**Calculated band gaps of crystals that contain sulfur**

We look at 11 crystals that contain sulfur. The table gives their band gaps. The values were calculated in Quantum ESPRESSO with PBE. Unlike the other values, the mean atomic mass follows directly from the formula.

```
crystal	structure	band gap (eV)	mean atomic mass (u)
Mg5Zn3S8	R3m	0.680	35.88
CaMnS3	I4/m	0.000	38.24
CaZrS3	Pnma	1.239	45.50
YNbSN2	P-6m2	0.188	48.38
ZrHfGe2S8	P2	1.159	55.95
Li2BiSbS4	Pmma	0.000	59.11
Hf2InS3	P-3m1	0.000	94.66
BiSb3Te4S2	Cm	0.357	114.88
SnPbTeS	P4/mmm	0.000	121.39
Pb5SeS4	R-3m	0.473	124.32
Pb6TeSe2S3	P4/mmm	0.224	135.41
```

Sort the crystals by band gap. The mean atomic mass then rises and falls without a clear trend.